## A table of crystals of four elements with their mean nearest-neighbour distance and minimum optical phonon frequency

Below are the mean nearest-neighbour distance and minimum optical phonon frequency of 18 crystals of four elements. We calculated them with SevenNet-0+D3(BJ), using SevenNet 0.13.0.

\begin{tabular}{lrr}
\hline
crystal & mean nearest-neighbour distance (Å) & min. optical phonon at Γ (cm⁻¹) \\
\hline
Sb2SeSI2 (Pmn2\_1) & 2.77 & 24.20 \\
AlGa3In2Sb6 (P3m1) & 2.69 & 21.89 \\
Sb4TeSe4O (Cm) & 2.62 & -38.76 \\
ZrHf2Se4S2 (Cm) & 2.59 & 54.35 \\
AlInSbAs (Pmm2) & 2.58 & 69.44 \\
Sr2ZrPbO6 (Pmm2) & 2.20 & -44.42 \\
ZnCdSn2O4 (P4mm) & 2.17 & -161.14 \\
KScZr2O6 (Amm2) & 2.11 & -68.67 \\
La2ScAlO6 (C2/m) & 2.03 & 63.30 \\
Lu4NbInO10 (Cc) & 2.02 & 36.82 \\
BaHfAl2O6 (R32) & 1.99 & -239.48 \\
ScGa2InO6 (R3) & 1.99 & 145.10 \\
ZrCuTeO6 (P4\_2nm) & 1.98 & 47.99 \\
SrHfAl2O6 (Imm2) & 1.95 & -187.46 \\
ScAl2GaN4 (P-42m) & 1.94 & 198.00 \\
Sc2AlGaO6 (Cm) & 1.93 & 75.00 \\
YScAl2O6 (P-3m1) & 1.92 & 121.94 \\
HfWSi2O8 (Imm2) & 1.81 & -107.97 \\
\hline
\end{tabular}

Knowing the mean nearest-neighbour distance of a crystal here does not help to guess its minimum optical phonon frequency. Of all the crystals here, ScAl2GaN4 has the highest minimum optical phonon frequency: 198.00 cm⁻¹. At the other end sits BaHfAl2O6, with -239.48 cm⁻¹. Compare BaHfAl2O6 and ZrCuTeO6. The mean nearest-neighbour distance is nearly equal, 1.99 Å against 1.98 Å, but the minimum optical phonon frequency is not: -239.48 cm⁻¹ for BaHfAl2O6, 47.99 cm⁻¹ for ZrCuTeO6. A word on the signs. The table lists imaginary frequencies as negative numbers. Any such value shows that this form of the structure is not stable.